Collected here are the band gap and mean nearest-neighbour distance of 15 crystals of space group R3, as obtained from PBE calculations in the unnamed plane-wave code.

```
crystal         band gap (eV)  mean nearest-neighbour distance (Å)
ScAl3O6                   5.1                               1.9000
YAl3O6                    4.9                               1.9201
LaAl3O6                   4.6                               1.9443
Li2NbVO6                  2.6                               1.8518
Na3LiNb2Sb2O12            2.5                               2.0528
KNaNb2O6                  2.5                               2.0459
AlInO3                    2.3                               1.9635
AlGa3In4O12               1.7                               1.9862
HfTiNi2O6                 1.2                               1.9778
LiHf2FeO6                 1.0                               2.0277
NaLiTaNbS6                0.9                               2.3896
Hf2FeCuO6                 0.2                               2.0404
YV3O6                     0.0                               2.0094
Y3Au3Se4S2                0.0                               2.6434
CoSbO3                    0.0                               2.0582
```

Of all the entries, Y3Au3Se4S2 reaches the largest mean nearest-neighbour distance and Li2NbVO6 the smallest mean nearest-neighbour distance, at 2.6434 Å and 1.8518 Å respectively. A tendency can be seen for the mean nearest-neighbour distance to be smaller in crystals whose band gap is larger. Compared with YV3O6, Na3LiNb2Sb2O12 has the larger band gap (2.5 eV against 0.0 eV). Even so, its mean nearest-neighbour distance is larger: 2.0528 Å against 2.0094 Å. The mean nearest-neighbour distance increases steadily through ScAl3O6 1.9000 Å, YAl3O6 1.9201 Å, LaAl3O6 1.9443 Å, where a single element descends its group.